Table of maximum atomic spin moment and gap between filled and empty levels for point defects in crystals that contain oxygen

Here are 7 point defects in crystals that contain oxygen. For each one we give the maximum atomic spin moment and gap between filled and empty levels, calculated with HSE06+D4 in the unnamed code. The structures used here come from an earlier relaxation with PBE.

| crystal | crystal structure | defect | max. spin moment of an atom (μB) | gap between filled and empty levels (eV) |
|---|---|---|---|---|
| La2O3 | P-3m1 | 5.56% P | 0.5 | 0.000 |
| Mg3Zn2O5 | R-3m | Mg vacancy (site 2 of 2), cell of 39 atoms | 0.3 | 0.000 |
| Zn3CdO4 | Cm | Cd vacancy (site 2 of 2), cell of 31 atoms | 0.6 | 0.247 |
| Na6CuAuO4 | Cmmm | Cu vacancy, cell of 47 atoms | 0.5 | 0.691 |
| Mg2SiO4 | spinel | Si vacancy, cell of 55 atoms | 0.7 | 1.697 |
| GaInO3 | R-3 | N-doped, cell of 40 atoms | 0.6 | 2.362 |
| MgZn3O4 | Cm | Cu-doped, cell of 32 atoms | 0.8 | 2.637 |

In most cases a larger gap between filled and empty levels goes with a larger maximum atomic spin moment. The tendency does not always hold. For the Cu vacancy in Na6CuAuO4 the gap between filled and empty levels is 0.691 eV, for the Cd vacancy in Zn3CdO4 it is 0.247 eV. The maximum atomic spin moment of the Cu vacancy in Na6CuAuO4 is 0.5 μB, which is smaller than the 0.6 μB of the Cd vacancy in Zn3CdO4.